## Gap between filled and empty levels and maximum atomic spin moment computed for point defects in crystals that contain silicon

Below are gap between filled and empty levels and maximum atomic spin moment of 10 point defects in crystals that contain silicon. All values were calculated with vdW-DF-cx using SIESTA. All geometries come from a prior relaxation with PBEsol.

| crystal | crystal structure | defect | gap between filled and empty levels (eV) | max. spin moment of an atom (μB) |
|---|---|---|---|---|
| HfTiSi2O8 | I-4m2 | Si vacancy (site 1 of 2), cell of 35 atoms | 0.031 | 1.2 |
| SiO2 | Pna2_1 | H interstitial, cell of 25 atoms | 3.256 | 0.8 |
| TiSiO4 | P2/c | 4.17% N | 1.083 | 0.7 |
| Si3Ge3N8 | R3 | Si vacancy, cell of 27 atoms | 0.000 | 0.6 |
| SiGeSnN4 | Pm | 12.5% C | 0.434 | 0.6 |
| Si3N4 | P6_3/m | C-doped, cell of 28 atoms | 0.141 | 0.5 |
| MgSiO3 | Pnma | Si vacancy, cell of 39 atoms | 0.000 | 0.4 |
| SnSiO4 | Cmmm | B-doped, cell of 24 atoms | 0.000 | 0.3 |
| SiCO4 | C222_1 | B-doped, cell of 24 atoms | 0.000 | 0.2 |
| SiC | P3m1 | Si interstitial, cell of 41 atoms | 0.000 | 0.0 |

Where the maximum atomic spin moment is larger, the gap between filled and empty levels is usually larger too. Counterexample: the Si vacancy in HfTiSi2O8, maximum atomic spin moment 1.2 μB, gap between filled and empty levels 0.031 eV, against TiSiO4 with 4.17% N, maximum atomic spin moment 0.7 μB, gap between filled and empty levels 1.083 eV. The maximum atomic spin moment is larger for the Si vacancy in HfTiSi2O8, the gap between filled and empty levels smaller.